**Table of distance to the site's neighbours and substitution energy for tin-doped crystals**

I ran PBEsol calculations in VASP 6.6.1 for 13 tin-doped crystals, and the table collects the resulting distance to the site's neighbours and substitution energy.

```
crystal     crystal structure                                                                defect  mean distance to neighbours (Å)  substitution energy (eV)
Al3Cu                    C2/m                                            Sn-doped, cell of 36 atoms                             2.90                       0.6
Ta2O5                    Cmmm                                            Sn-doped, cell of 28 atoms                             2.05                       6.2
Al2AsP                    R3m  Sn-doped, +1.2% biaxial strain in the (0001) plane, cell of 28 atoms                             2.60                       2.5
Al2Pt            antifluorite                                            Sn-doped, cell of 24 atoms                             2.63                       0.7
Al2SbAs                  C222                                            Sn-doped, cell of 24 atoms                             2.76                       1.2
Ti2CuS4                spinel                                            Sn-doped, cell of 28 atoms                             2.59                       2.8
Sc6FeSb2                P-62m                                            Sn-doped, cell of 27 atoms                             3.01                       0.6
ScAl3In2N6               P3m1                                            Sn-doped, cell of 36 atoms                             2.06                       0.4
Ca2Mg3In                 R-3m                                            Sn-doped, cell of 24 atoms                             3.07                      -1.0
Ti2SbP               P6_3/mmc                                            Sn-doped, cell of 32 atoms                             2.82                       0.7
YScGaN3                  P3m1                                            Sn-doped, cell of 24 atoms                             2.23                       0.8
Hf2TiCN2                P-3m1                                            Sn-doped, cell of 24 atoms                             2.27                       6.1
Sb                       R-3m  Sn-doped, +1.5% biaxial strain in the (0001) plane, cell of 32 atoms                             3.11                       0.0
```

Crystals with a larger distance to the site's neighbours tend to have a lower substitution energy, though this is a tendency rather than a strict rule. Sn-doped Al2SbAs goes against this. Its distance to the site's neighbours is larger than that of Sn-doped ScAl3In2N6 (2.76 Å against 2.06 Å), yet its substitution energy is higher (1.2 eV against 0.4 eV). At the top end of the substitution energy column sits Sn-doped Ta2O5 with 6.2 eV. At the bottom end sits Sn-doped Ca2Mg3In with -1.0 eV. Sn-doped YScGaN3 and Sn-doped Hf2TiCN2 have nearly the same distance to the site's neighbours (2.23 Å and 2.27 Å), but their substitution energies differ clearly, at 0.8 eV and 6.1 eV. The 3 crystals that contain titanium have a mean substitution energy of 3.2 eV, while the rest average 1.2 eV. The energies given are for neutral defects, taking the pure elements as the source and sink of atoms.